For 8 crystals that contain arsenic, elastic constant C33, elastic constant C44 and Poisson's ratio were calculated with PBE+D4 using CP2K. The results are listed below.

```json
[
  {"crystal": "AlBBiAs", "structure": "P3m1", "C33 (GPa)": 182.57, "C44 (GPa)": 34.57, "Poisson's ratio": 0.23},
  {"crystal": "Al2AsP", "structure": "R3m", "C33 (GPa)": 158.80, "C44 (GPa)": 39.54, "Poisson's ratio": 0.26},
  {"crystal": "Al3SbAs2", "structure": "I-4m2", "C33 (GPa)": 96.85, "C44 (GPa)": 46.69, "Poisson's ratio": 0.26},
  {"crystal": "Al3AsP2", "structure": "I-4m2", "C33 (GPa)": 123.57, "C44 (GPa)": 60.23, "Poisson's ratio": 0.27},
  {"crystal": "Al2SbAs", "structure": "P3m1", "C33 (GPa)": 131.12, "C44 (GPa)": 26.98, "Poisson's ratio": 0.27},
  {"crystal": "AlIn2AsP2", "structure": "P3m1", "C33 (GPa)": 130.68, "C44 (GPa)": 29.10, "Poisson's ratio": 0.28},
  {"crystal": "In3AsP2", "structure": "I-4m2", "C33 (GPa)": 86.63, "C44 (GPa)": 38.68, "Poisson's ratio": 0.30},
  {"crystal": "In4SbAsP2", "structure": "P-4m2", "C33 (GPa)": 76.74, "C44 (GPa)": 33.63, "Poisson's ratio": 0.30}
]
```

Averaged over the 3 crystals that contain indium, Poisson's ratio is 0.29. Over the other crystals it is 0.26. In most pairs of crystals, the one with the higher Poisson's ratio has the lower elastic constant C33. An exception: Al2SbAs has a Poisson's ratio of 0.27 against 0.26 for Al3SbAs2, so the higher value, but an elastic constant C33 of 131.12 GPa against 96.85 GPa, which is higher.